Computed density, lattice parameter a and maximum atomic spin moment for crystals with the Heusler structure

Calculations with LDA, carried out in VASP 6.6.1, provide the density, lattice parameter a and maximum atomic spin moment of the 9 crystals with the Heusler structure listed in the table below. Whereas the other quantities were calculated, the mean atomic mass is fixed by the chemical formula.

```
crystal	density (g/cm³)	a (Å)	max. spin moment of an atom (μB)	mean atomic mass (u)
AlFeCo2	7.73	5.566	2.5	50.17
TiMnCo2	8.02	5.676	2.8	55.17
MnCo2Ge	9.24	5.608	2.9	61.36
MnCrGa2	8.29	5.823	2.1	61.59
Co2RuSi	9.12	5.645	1.1	61.76
MnCrGe2	8.56	5.805	1.4	63.05
MnNi2Sn	9.44	5.894	3.2	72.76
AlFe2Re	11.48	5.728	0.8	81.22
CoAg2Sn	10.37	6.316	1.0	98.35
```

- Of the crystals in the table, CoAg2Sn has the largest lattice parameter a (6.316 Å) and AlFeCo2 the smallest (5.566 Å).
- In most cases, a larger lattice parameter a is accompanied by a higher mean atomic mass.
- MnCrGa2 departs from this tendency: its lattice parameter a is larger than that of AlFe2Re (5.823 Å against 5.728 Å), yet its mean atomic mass is lower (61.59 u against 81.22 u).